Calculated electron affinity, mean nearest-neighbour distance and band gap of films that contain magnesium

The table lists the electron affinity, mean nearest-neighbour distance and band gap of 6 films that contain magnesium, calculated with AM05 in SIESTA 5.4.2.

| crystal | crystal structure | film | electron affinity (eV) | mean nearest-neighbour distance (Å) | band gap (eV) |
|---|---|---|---|---|---|
| SrMgTeSe(11-20) | R3m | 6.5 Å | 2.00 | 2.76 | 2.0 |
| MgS(001) | rock salt | 12.9 Å | 2.69 | 2.57 | 2.6 |
| MgF2(110) | rutile | 13.1 Å | 2.81 | 1.98 | 5.8 |
| MgZnSe2(10-10) | P6_3mc | 7.2 Å | 3.99 | 2.46 | 2.0 |
| MgTe(10-10) | NiAs type | 11.0 Å | 4.16 | 2.94 | 1.4 |
| MgCd2HgSe4(010) | Cm | 10.7 Å | 4.32 | 2.61 | 1.4 |

The mean nearest-neighbour distance was largest for MgTe(10-10), with 2.94 Å, and smallest for MgF2(110), with 1.98 Å. Where the mean nearest-neighbour distance was larger, the band gap was usually smaller. SrMgTeSe(11-20) (mean nearest-neighbour distance 2.76 Å, band gap 2.0 eV) and MgCd2HgSe4(010) (mean nearest-neighbour distance 2.61 Å, band gap 1.4 eV) did not fit: the crystal with the larger mean nearest-neighbour distance had the larger band gap.